**Maximum shift of a host atom, outward shift of the neighbours and defect formation energy across a set of aluminium vacancies**

We calculated the maximum shift of a host atom, outward shift of the neighbours and defect formation energy of 10 aluminium vacancies with PBE, running the calculations in VASP. The table gathers the results.

```
crystal,crystal structure,defect,max. shift of a host atom (Å),mean outward shift of neighbours (Å),defect formation energy (eV)
BaSrAl7Ge,P4mm,"Al vacancy (site 4 of 5), cell of 29 atoms",0.249,-0.2,1.10
Al8Cu3Rh,C2,"Al vacancy (site 4 of 4), cell of 35 atoms",0.261,0.0,1.70
TiAl2,Cmmm,"Al vacancy (site 3 of 3), cell of 35 atoms",0.062,0.0,1.76
AlGa2Sb3,P3m1,"Al vacancy, cell of 23 atoms",0.360,-0.3,2.03
Al2Pd3,I4/mmm,"Al vacancy, cell of 24 atoms",0.063,0.0,2.22
Al6GaAs6P,Imm2,"Al vacancy (site 3 of 6), cell of 27 atoms",0.120,-0.1,3.79
Al4GaAsP4,Cm,"Al vacancy (site 1 of 4), cell of 29 atoms",0.073,0.0,4.96
Y2ScAlN4,P2/m,"Al vacancy, cell of 31 atoms",0.196,0.2,6.99
AlIn2N3,Cmc2_1,"Al vacancy, cell of 23 atoms",0.332,0.3,8.62
Al2GaN3,P3m1,"Al vacancy (site 2 of 4), cell of 47 atoms",0.219,0.2,8.75
```

For outward shift of the neighbours, the table runs from -0.3 Å for the Al vacancy in AlGa2Sb3 up to 0.3 Å for the Al vacancy in AlIn2N3. As a rough rule, crystals with a higher defect formation energy also tend to have a larger outward shift of the neighbours.

The Al vacancy in Al6GaAs6P and the Al vacancy in Al8Cu3Rh run against this tendency. The Al vacancy in Al6GaAs6P has the higher defect formation energy of the two (3.79 eV and 1.70 eV), while its outward shift of the neighbours is smaller (-0.1 Å and 0.0 Å). Group the crystals by whether they contain nitrogen. The 3 that do have a mean outward shift of the neighbours of 0.2 Å, the others one of -0.1 Å. All defects are taken as neutral. Their energies refer to atoms exchanged with the pure elements.